The following table presents calculated values of the defect formation energy and maximum shift of a host atom for 8 rhenium vacancies in crystals that contain rhenium. The calculations were performed in MACE with MACE-MPA-0.

| crystal | crystal structure | defect | defect formation energy (eV) | max. shift of a host atom (Å) |
|---|---|---|---|---|
| ReMoTe2S2 | Imm2 | Re vacancy, cell of 23 atoms | 2.34 | 0.28 |
| IrRe3 | I4/mmm | Re vacancy (site 2 of 2), cell of 31 atoms | 3.09 | 0.01 |
| Re | hcp | Re vacancy, cell of 35 atoms | 3.20 | 0.03 |
| Ti2ReB2 | P4/mbm | Re vacancy, cell of 29 atoms | 3.22 | 0.13 |
| Re2C | P6_3/mmc | Re vacancy, cell of 23 atoms | 3.32 | 0.13 |
| VReB4 | P-6m2 | Re vacancy, cell of 23 atoms | 3.90 | 0.03 |
| ReB2 | P6_3/mmc | Re vacancy, cell of 23 atoms | 4.57 | 0.02 |
| Re3WB8 | Imm2 | Re vacancy (site 2 of 2), cell of 23 atoms | 5.11 | 0.04 |

There is no evident relation in this table between the maximum shift of a host atom of a crystal and its defect formation energy. Energies are reported for neutral defects, the atoms being exchanged with the pure elements.